For 8 crystals of space group I4/mmm that contain silicon, we calculated the density of states near the Fermi level and mean nearest-neighbour distance with PBE, using GPAW 26.7.0, and the results are collected in the table below. The mean atomic mass in the table is not a calculated result, but follows directly from the chemical formula.

| crystal | DOS within 0.2 eV of the Fermi level (states/eV per atom) | mean nearest-neighbour distance (Å) | mean atomic mass (u) |
|---|---|---|---|
| Al2Si | 0.41 | 2.73 | 27.35 |
| Pt2Si | 0.26 | 2.49 | 139.41 |
| LuCu2Si2 | 0.21 | 2.48 | 71.65 |
| CaNi2Si2 | 0.59 | 2.47 | 42.73 |
| YCo2Si2 | 0.57 | 2.43 | 52.59 |
| ZrFe2Si2 | 0.83 | 2.39 | 51.82 |
| Ni2IrSi6 | 0.18 | 2.38 | 53.12 |
| Si2Bi2O | 0.36 | 2.14 | 98.03 |

The largest mean nearest-neighbour distance in the table belongs to Al2Si (2.73 Å), and the smallest belongs to Si2Bi2O (2.14 Å). The data give no clear sign that the mean nearest-neighbour distance depends on the mean atomic mass in this set.